Calculated maximum instantaneous d-shell moment, maximum lasting d-shell moment, Sommerfeld coefficient and quasiparticle mass enhancement for a set of crystals that contain oxygen

I calculated the maximum instantaneous d-shell moment, maximum lasting d-shell moment, Sommerfeld coefficient and quasiparticle mass enhancement of 9 crystals that contain oxygen with PBEsol+DMFT in w2dynamics. The results are in the table. Before these calculations, the structures were relaxed with r2SCAN, a different method. The calculations assume a paramagnet at 600 K.

```
crystal            structure  max. instantaneous moment of a d shell (μB)  max. lasting moment of a d shell (μB)  Sommerfeld coefficient γ (mJ/(K²·mol of atoms))  mass enhancement
SrNi2O6                P-31m                                        1.255                                   0.13                                              2.9             1.089
Ir3RuO8                 Immm                                        1.426                                   0.30                                              1.5             1.121
Ti4CO                 I4_1md                                        1.592                                   0.10                                              1.1             1.202
Sr2LiRuO6               I4/m                                        1.748                                   0.47                                              2.0             1.252
SrCuPbO3                C2/c                                        0.702                                   0.10                                              0.2             1.265
Ba3Ti2TaO9             P-3m1                                        1.246                                   0.21                                              0.9             1.340
NiBiO3      cubic perovskite                                        1.318                                   0.50                                              1.5             2.575
ScNiO3                  R-3c                                        1.366                                   0.64                                              2.8             2.712
NiAuO2                  R-3m                                        1.756                                   1.61                                              7.0             3.525
```

The quasiparticle mass enhancement is largest for NiAuO2 (3.525) and smallest for SrNi2O6 (1.089). There is a tendency for the quasiparticle mass enhancement to be larger in crystals whose maximum lasting d-shell moment is larger. Ir3RuO8 and SrCuPbO3 go against this. The maximum lasting d-shell moment of Ir3RuO8 is larger (0.30 μB against 0.10 μB), but its quasiparticle mass enhancement is smaller (1.121 against 1.265). The same kind of exception occurs for Sr2LiRuO6 and Ba3Ti2TaO9. Although Sr2LiRuO6 has the larger maximum lasting d-shell moment of the two (0.47 μB against 0.21 μB), its quasiparticle mass enhancement is smaller: 1.252 against 1.340. The mean quasiparticle mass enhancement is 2.475 for the 4 crystals that contain nickel and 1.236 for the remainder.